# Young's modulus, elastic constant C44 and elastic constant C12 of crystals that contain hafnium

Below, 10 crystals that contain hafnium with their Young's modulus, elastic constant C44 and elastic constant C12, each value calculated at the PBEsol level in GPAW 26.7.0.

| crystal | structure | Young's modulus (GPa) | C44 (GPa) | C12 (GPa) |
|---|---|---|---|---|
| HfZnO3 | R-3 | 119.06 | 29.45 | 170.74 |
| Hf3Pd5 | P4/mmm | 158.73 | 61.31 | 185.23 |
| SrHfS3 | P3m1 | 64.61 | 40.30 | 78.74 |
| HfVF6 | Fm-3m | 94.72 | 12.36 | 13.25 |
| ZrHf3N4 | Pm-3m | 426.44 | 123.00 | 105.49 |
| HfZn2 | cubic Laves | 164.51 | 64.54 | 83.27 |
| Hf2TaNbC4 | P4/mmm | 521.90 | 185.83 | 197.59 |
| Hf3VC4 | Pm-3m | 455.66 | 169.36 | 111.84 |
| HfNbCN | P4/mmm | 485.54 | 163.32 | 245.25 |
| Hf3N4 | I-43d | 61.86 | 46.02 | 125.33 |

Crystals with a higher elastic constant C44 tend to have a higher Young's modulus as well, though not without exceptions. Hf3N4 and HfZnO3 do not fit the tendency. The elastic constant C44 of Hf3N4 is higher (46.02 GPa against 29.45 GPa), while its Young's modulus is lower (61.86 GPa against 119.06 GPa). The highest Young's modulus in the table belongs to Hf2TaNbC4 (521.90 GPa), the lowest to Hf3N4 (61.86 GPa).